Calculated minimum direct gap, surface energy and ionisation energy of 11 films that contain oxygen (r2SCAN+D3(BJ)-ATM, the unnamed code).

| crystal | crystal structure | film | minimum direct gap (eV) | surface energy (J/m²) | ionisation energy (eV) |
|---|---|---|---|---|---|
| Li2O(311) | antifluorite | 18.0 Å | 3.28 | 1.9 | 4.3 |
| SiGeN2O(001) | P2_1 | 19.2 Å | 3.53 | 1.8 | 6.7 |
| HfSiO4(110) | I4_1/amd | 4.7 Å | 4.57 | 1.6 | 8.2 |
| SnO2(110) | Pbcn | 3.7 Å | 2.28 | 1.4 | 8.0 |
| HfO2(101) | P4_2/nmc | 5.8 Å | 5.05 | 1.4 | 6.9 |
| SrTiO3(100) | I4/mcm | 11.1 Å | 2.95 | 1.4 | 6.5 |
| LaBiO4(001) | C2/c | 6.2 Å | 1.35 | 1.2 | 5.7 |
| Mg3Cd2O5(010) | Immm | 8.9 Å | 2.26 | 1.0 | 5.2 |
| Al2O3(100) | C2/m | 11.6 Å | 5.47 | 1.0 | 7.2 |
| K2O(110) | antifluorite | 4.5 Å | 1.24 | 0.4 | 2.3 |
| RbBrO3(11-20) | R3m | 12.3 Å | 4.55 | 0.3 | 6.9 |

Surface energy and minimum direct gap show no clear relation in this table. The surface energy ranges from 0.3 J/m² for RbBrO3(11-20) to 1.9 J/m² for Li2O(311).